Computed values of the band gaps are given for 13 crystals that contain lithium. We used PBE+D4 within VASP. The geometries come from an earlier relaxation with PBEsol. The mean atomic mass is not a computed result. It follows directly from the chemical formula.

```
crystal,structure,band gap (eV),mean atomic mass (u)
LiBeN,P2_1/c,2.7,9.99
Cs2LiGaI6,P4/mmm,0.0,110.39
NaLi2H3,P-3m1,3.9,6.65
Li3Ag,Fm-3m,0.0,32.17
Li2Br3,R-3c,0.0,50.72
LiCu7O4,C2/m,1.0,42.98
LiInAsCl,R3m,1.0,58.03
Li6HS2Cl,C2,3.3,14.22
Li2HIO,Pnma,4.5,31.56
Cs2LiGaH4F2,C2/m,2.6,38.45
Na2LiN3O6,Imm2,2.2,15.91
Li2AlAg,F-43m,0.0,37.18
NaLi4F5,I4/mmm,8.0,14.57
```

A larger band gap usually goes with a lower mean atomic mass in this set. An exception appears for LiCu7O4 and Li3Ag. Their band gaps are 1.0 eV and 0.0 eV, so the band gap of LiCu7O4 is larger. Their mean atomic masses are 42.98 u and 32.17 u, so the mean atomic mass of LiCu7O4 is higher. The trend likewise fails for LiInAsCl and Li2AlAg. With 1.0 eV against 0.0 eV, LiInAsCl has the larger band gap. The mean atomic mass of LiInAsCl (58.03 u) is still higher than that of Li2AlAg (37.18 u). The 3 crystals that contain sodium have a mean band gap of 4.7 eV. The remaining crystals average 1.5 eV.

These calculations do not show whether all of these crystals can be made. Some exist only on paper.